Density, mean nearest-neighbour distance and minimum optical phonon frequency for a set of crystals of space group Imm2

The following values of the density, mean nearest-neighbour distance and minimum optical phonon frequency refer to 13 crystals of space group Imm2 and were obtained from PET-OMAD-S calculations performed with UPET 0.3.1. Unlike the other columns, the mean atomic mass is obtained from the formula alone and not from the calculations.

```
crystal        density (g/cm³)  mean atomic mass (u)  mean nearest-neighbour distance (Å)  min. optical phonon at Γ (cm⁻¹)
Al2BAsP2                  3.11                  33.6                               2.1263                           132.76
Si4Ge3Sn3                 4.59                  68.6                               2.4812                            49.08
Al2Ga2InAs5               4.76                  68.3                               2.4775                            46.89
Al2In3As5                 4.95                  77.3                               2.5206                            44.69
GaB2N3                    4.99                  22.2                               1.6197                           283.50
In2BAsP2                  5.03                  62.9                               2.1878                            69.60
Zr3Ge4Sn2C                5.40                  81.4                               2.4920                           -64.53
In3SbAsP                  5.42                  95.4                               2.6375                            42.04
Ga2InAs3                  5.42                  79.8                               2.4796                            53.34
Ga2In3Sb3As2              5.61                  99.9                               2.6410                            36.22
In3Sb2As                  5.67                 110.5                               2.7026                            43.08
Ga5Bi3P2                  6.55                 103.8                               2.4991                            28.19
La2Sc2Ga2InN7             6.63                  51.4                               2.1871                          -274.35
```

For most pairs of crystals in the table, the one with the higher minimum optical phonon frequency has the lower density. One departure from this pattern concerns In3Sb2As and Zr3Ge4Sn2C. The minimum optical phonon frequency of In3Sb2As is higher (43.08 cm⁻¹ against -64.53 cm⁻¹), while its density is higher (5.67 g/cm³ against 5.40 g/cm³). At the upper end of the minimum optical phonon frequency values stands GaB2N3, with 283.50 cm⁻¹. At the lower end stands La2Sc2Ga2InN7, with -274.35 cm⁻¹. Of the crystals listed, 3 contain boron. Their minimum optical phonon frequency averages 161.95 cm⁻¹, while the remaining crystals average 0.46 cm⁻¹. Where a phonon frequency in the table is negative, it should be read as imaginary. An imaginary frequency means that the structure, as given, is not stable.